Table of volume per atom and formation energy: crystals that contain hafnium

This table covers 16 crystals that contain hafnium. Their volume per atom and formation energy come from SevenNet-0 calculations run in SevenNet. No calculation enters the mean atomic mass, which the formula alone fixes.

```
crystal,structure,volume per atom (Å³),formation energy (eV/atom),mean atomic mass (u)
HfSi2GeO8,Cm,10.91,-2.471,36.3
HfTi3N4,P4/mmm,10.22,-1.792,47.3
HfMnCo,Imma,14.01,-0.323,97.5
CaHfSnPbO6,F-43m,13.88,-2.364,64.0
Sr2HfRuO6,C2/m,13.23,-2.601,55.1
Hf4C3O,R-3m,12.35,-1.431,95.7
BaHfAl2O6,P4/mmm,10.77,-2.876,46.6
Mg4HfGeO8,P3m1,12.00,-2.571,34.0
HfAgSn,half-Heusler,25.31,0.204,135.0
Hf2Nb2WN5,Immm,11.17,-1.070,79.7
ZrHf2SnO8,I-42m,11.62,-2.995,57.9
BaHfO2F2,R3m,14.86,-3.424,64.3
Hf2SiN4,P-3m1,13.30,-1.054,63.0
ZrHfNb2N4,P2/m,11.48,-1.360,63.9
ZrHfS4,P4/mmm,20.31,-1.384,66.3
ZrHf3Se8,Amm2,23.57,-1.151,104.9
```

Where the volume per atom is larger, the mean atomic mass is usually higher too. The tendency fails for Sr2HfRuO6 and Hf2Nb2WN5. Although Sr2HfRuO6 has the larger volume per atom, 13.23 Å³ against 11.17 Å³, its mean atomic mass of 55.1 u is lower than the 79.7 u of Hf2Nb2WN5. The volume per atom ranges from 10.22 Å³ for HfTi3N4 to 25.31 Å³ for HfAgSn.